I calculated the minimum optical phonon frequency and elastic constant C12 of 14 crystals of space group R3m that contain silver with PET-OMat-S in UPET 0.3.1, and the results are in the table below.

| crystal | min. optical phonon at Γ (cm⁻¹) | C12 (GPa) |
|---|---|---|
| Li5AlAgSn | 96.8 | 20.0 |
| Al2NiCu4Ag | 67.7 | 100.1 |
| InAgSeS | 62.3 | 47.6 |
| NiAgAsI | 53.3 | 36.2 |
| AlCu5AgSn | 51.9 | 82.5 |
| Al2CuAg2 | 51.5 | 73.4 |
| Ti2Cu2Ag | 50.5 | 90.4 |
| NiAgAsBr | 46.5 | 36.6 |
| Ni2Cu3AgSn2 | 36.6 | 103.8 |
| Ni3Ag4Mo | 35.6 | 134.4 |
| SrAg4SbP | 26.2 | 56.0 |
| NiAgAsCl | 25.3 | 45.5 |
| GaCu3Ag3Sb | 21.4 | 82.5 |
| AgSbS2 | 14.5 | 33.7 |

Ni3Ag4Mo has the highest elastic constant C12 in the table, 134.4 GPa, and Li5AlAgSn the lowest, 20.0 GPa. I don't see a clear connection between the minimum optical phonon frequency and the elastic constant C12 in these results.